**Memo on ionisation energy and band gap of sheets that contain tellurium**

For 9 sheets that contain tellurium I calculated the ionisation energy and band gap with r2SCAN in GPAW. The results are in the table that follows. The geometries come from an earlier relaxation with rev-vdW-DF2.

| crystal | form | ionisation energy (eV) | band gap (eV) |
|---|---|---|---|
| SnTe | 2 layers | 4.31 | 0.309 |
| WTeSe | 4 layers | 3.59 | 0.394 |
| SnSb2Te4 | parallel, Te over a deeper Te | 4.69 | 0.454 |
| Ge2TeSe | single layer | 4.35 | 0.647 |
| WMoTe4 | 2 layers | 4.86 | 1.093 |
| WTe2 | 2 layers | 4.75 | 1.132 |
| Pb2TeSe | single layer | 4.50 | 1.139 |
| MoTe2 | turned 180°, Te over Te | 5.01 | 1.177 |
| WMoTe2Se2 | single layer | 5.05 | 1.378 |

In general, a higher ionisation energy goes with a larger band gap in this set, with some exceptions. I find that WMoTe4 and Pb2TeSe break the tendency. WMoTe4 has the higher ionisation energy (4.86 eV to 4.50 eV), while its band gap, 1.093 eV, is smaller than that of Pb2TeSe, 1.139 eV. Of all entries, WMoTe2Se2 shows the largest band gap (1.378 eV), while SnTe shows the smallest band gap (0.309 eV).